**Maximum shift of a host atom, outward shift of the neighbours and maximum gap near the Fermi level: results for point defects in crystals that contain selenium**

Below are 7 point defects in crystals that contain selenium with their maximum shift of a host atom, outward shift of the neighbours and maximum gap near the Fermi level. We computed them with PBE+D3(BJ), using GPAW.

| crystal | crystal structure | defect | max. shift of a host atom (Å) | mean outward shift of neighbours (Å) | max. gap near the Fermi level (eV) |
|---|---|---|---|---|---|
| Mo4Se3S5 | Pm | Se-on-S antisite (site 1 of 5), cell of 24 atoms | 0.03 | 0.03 | 0.623 |
| WMoSe2S2 | P-6m2 | S vacancy, cell of 23 atoms | 0.04 | -0.04 | 0.264 |
| W3MoSe7S | P3m1 | Se vacancy (site 4 of 7), cell of 35 atoms | 0.09 | -0.08 | 0.465 |
| WSeS | P-3m1 | S vacancy (site 2 of 2), cell of 35 atoms | 0.04 | -0.03 | 0.281 |
| Ga4SeS3 | P3m1 | S vacancy (site 2 of 3), cell of 31 atoms | 0.20 | -0.19 | 0.525 |
| WMoSeS3 | P3m1 | Mo-on-W antisite, cell of 24 atoms | 0.01 | 0.00 | 0.706 |
| GaSe | P-6m2 | Ga vacancy (site 1 of 2), −0.75% biaxial strain in the (0001) plane, cell of 31 atoms | 1.18 | -0.61 | 0.345 |

The Se-on-S antisite in Mo4Se3S5 has the largest outward shift of the neighbours, at 0.03 Å. The Ga vacancy in GaSe has the smallest outward shift of the neighbours, at -0.61 Å. Crystals with a larger outward shift of the neighbours mostly have a smaller maximum shift of a host atom. The Se-on-S antisite in Mo4Se3S5 is an exception. Its outward shift of the neighbours is larger than that of the Mo-on-W antisite in WMoSeS3 (0.03 Å against 0.00 Å), but its maximum shift of a host atom is larger (0.03 Å against 0.01 Å). Crystals that contain molybdenum (4 of them) average -0.02 Å in outward shift of the neighbours, the rest -0.28 Å.